### The minimum optical phonon frequency and elastic constant C13 of crystals that contain copper

For each of 8 crystals that contain copper, the table gives the minimum optical phonon frequency and elastic constant C13 as calculated with PET-OMat-S in UPET 0.3.1.

| crystal | structure | min. optical phonon at Γ (cm⁻¹) | C13 (GPa) |
|---|---|---|---|
| CoCuAgMo | F-43m | 161 | 162.1 |
| Al5Cu3Pt2 | P4/mmm | 53 | 125.8 |
| Ni3Cu3Si2 | R-3m | 51 | 111.4 |
| TiNb3Al2Cu6 | P-3m1 | 61 | 98.7 |
| Cu2AgRh | P3m1 | 62 | 91.4 |
| Cu5TeSe2S2 | R3m | 24 | 61.7 |
| GaCu2AgSe4 | I-42m | 54 | 53.2 |
| MnCuTeSe | R3m | 58 | 46.0 |

- Of the crystals listed, CoCuAgMo has the highest elastic constant C13 (162.1 GPa) and MnCuTeSe the lowest elastic constant C13 (46.0 GPa).
- Within this set of crystals, the elastic constant C13 cannot be read off from the minimum optical phonon frequency.
- The minimum optical phonon frequency of Al5Cu3Pt2, 53 cm⁻¹, is close to that of GaCu2AgSe4, 54 cm⁻¹. Their elastic constants C13, however, are 125.8 GPa and 53.2 GPa.